We start with 9 crystals of three elements. Their volume per atom and band gap were calculated with r2SCAN in VASP, and the table shows the results. The column with the mean atomic mass follows from the formula alone, not from the calculations.

\begin{tabular}{lrrr}
\hline
crystal & volume per atom (Å³) & mean atomic mass (u) & band gap (eV) \\
\hline
NaHO (R3m) & 9.697 & 13.33 & 4.390 \\
In2PbO4 (Ama2) & 18.515 & 71.55 & 2.875 \\
Hf2Pb3O7 (I4/mmm) & 14.799 & 90.88 & 2.488 \\
Ba2ZnN2 (I4/mmm) & 22.508 & 73.61 & 0.734 \\
Si14GeC (P-4m2) & 18.745 & 29.86 & 0.301 \\
Ca2OsO4 (Cmce) & 12.778 & 47.77 & 0.000 \\
Sc2AlSi2 (P4/mbm) & 17.367 & 34.61 & 0.000 \\
TiNbMo4 (P2/m) & 16.025 & 87.43 & 0.000 \\
TaNb3P4 (Imm2) & 15.938 & 72.95 & 0.000 \\
\hline
\end{tabular}

If you compare the band gap with the mean atomic mass crystal by crystal, no clear trend appears. Taking the mean band gap of the 4 crystals that contain oxygen gives 2.438 eV, and the same mean for all the others gives 0.207 eV.